Calculated formation energy, elastic constant C12 and elastic constant C13 for crystals of space group I4/mmm

The table gives calculated values of the formation energy, elastic constant C12 and elastic constant C13 for 11 crystals of space group I4/mmm. The calculations were done in MACE with MACE-MPA-0.

<table>
<tr><th>crystal</th><th>formation energy (eV/atom)</th><th>C12 (GPa)</th><th>C13 (GPa)</th></tr>
<tr><td>CsMn2B2</td><td>0.304</td><td>0</td><td>9</td></tr>
<tr><td>Na5Au3O4</td><td>-0.971</td><td>26</td><td>23</td></tr>
<tr><td>Cd5Se4O</td><td>-0.549</td><td>43</td><td>36</td></tr>
<tr><td>AsP4</td><td>0.372</td><td>52</td><td>55</td></tr>
<tr><td>Mg4ZnO5</td><td>-2.554</td><td>56</td><td>102</td></tr>
<tr><td>Al6Cu2Ru</td><td>-0.250</td><td>59</td><td>82</td></tr>
<tr><td>TiNbSi4</td><td>-0.154</td><td>60</td><td>123</td></tr>
<tr><td>Sc2Zn4FeGe2</td><td>-0.288</td><td>63</td><td>71</td></tr>
<tr><td>AuSn3</td><td>0.031</td><td>83</td><td>59</td></tr>
<tr><td>In2TeO2</td><td>-1.026</td><td>84</td><td>34</td></tr>
<tr><td>Hf2Ta3C5</td><td>-0.819</td><td>222</td><td>160</td></tr>
</table>

Of the crystals in the table, AsP4 has the highest formation energy, at 0.372 eV/atom, and Mg4ZnO5 has the lowest formation energy, at -2.554 eV/atom. In this table, there is no clear relation between the formation energy and the elastic constant C12. If the table is split, the 4 crystals that contain oxygen give a mean formation energy of -1.275 eV/atom, and the remaining crystals give -0.115 eV/atom.